Table of distance to the site's neighbours, maximum atomic spin moment and gap between filled and empty levels for point defects in crystals that contain potassium

We ran PBE calculations in the unnamed code for 14 point defects in crystals that contain potassium. The table shows the resulting distance to the site's neighbours, maximum atomic spin moment and gap between filled and empty levels.

```
crystal,crystal structure,defect,mean distance to neighbours (Å),max. spin moment of an atom (μB),gap between filled and empty levels (eV)
KBiTe2,R-3m,"As-doped, −0.8% biaxial strain in the (0001) plane, cell of 28 atoms",3.242,0.15,0.00
KCl,rock salt,"S-doped, cell of 32 atoms",3.237,0.77,0.00
KAlF4,I-4m2,"Pb-doped, cell of 48 atoms",2.960,0.30,0.00
KSbSe2,P2/c,"Bi-doped, cell of 32 atoms",2.947,0.28,0.32
KYS2,R-3m,"P-doped, cell of 52 atoms",2.827,0.40,0.00
KSn2Cl5,I4/mcm,25% In,2.618,0.26,0.28
K2MnS2,Ibam,12.5% As,2.461,4.04,0.00
K2PdBr4,P4/mmm,"Se-doped, cell of 28 atoms",2.366,0.32,0.13
KCrP2S7,C2,14.3% As,2.292,2.44,0.74
KZnF3,cubic perovskite,"Ag-doped, cell of 40 atoms",2.216,0.46,0.00
KBa4Sb3O,Fmmm,"La-doped, cell of 36 atoms",2.162,0.06,0.00
K2Al2Sb2O7,P-3m1,"Pb-doped, cell of 26 atoms",2.120,0.17,0.29
KSbO3,R-3,"Ge-doped, cell of 40 atoms",1.945,0.14,0.00
KNbO3,P4mm,"N-doped, cell of 40 atoms",1.895,0.45,0.00
```

The largest distance to the site's neighbours in the table belongs to As-doped KBiTe2, at 3.242 Å. The smallest belongs to N-doped KNbO3, at 1.895 Å. In these crystals, maximum atomic spin moment and distance to the site's neighbours do not appear to be related in any clear way.